Below are density, mean nearest-neighbour distance and minimum direct gap of 12 crystals of three elements. We calculated them with the unnamed code at the rVV10 level.

| crystal | structure | density (g/cm³) | mean nearest-neighbour distance (Å) | minimum direct gap (eV) |
|---|---|---|---|---|
| SiSbTe3 | R-3 | 5.314 | 2.64 | 0.26 |
| HgPbTe2 | P3m1 | 6.533 | 2.95 | 0.36 |
| ScInTe3 | Cmc2_1 | 5.320 | 2.86 | 0.41 |
| GaB2N3 | R32 | 3.311 | 1.55 | 0.42 |
| CdPbTe2 | P6_3mc | 6.358 | 2.93 | 0.95 |
| W2TeSe3 | C2/m | 8.888 | 2.61 | 1.13 |
| Sc2Ge2O5 | P-3m1 | 4.362 | 2.22 | 1.15 |
| Hf2SeS3 | P3m1 | 6.278 | 2.59 | 1.34 |
| SnPbO2 | Cm | 7.762 | 2.21 | 1.50 |
| HfSeS | P3m1 | 6.616 | 2.61 | 1.57 |
| H6C8O | P2_1 | 1.382 | 1.18 | 2.76 |
| HCCl2 | P2_1/c | 2.061 | 1.45 | 4.89 |

Crystals with a larger mean nearest-neighbour distance mostly have a smaller minimum direct gap. Compare HfSeS (mean nearest-neighbour distance 2.61 Å, minimum direct gap 1.57 eV) with GaB2N3 (mean nearest-neighbour distance 1.55 Å, minimum direct gap 0.42 eV). Here the crystal with the larger mean nearest-neighbour distance has the larger minimum direct gap. HgPbTe2 has the largest mean nearest-neighbour distance here (2.95 Å). H6C8O has the smallest (1.18 Å).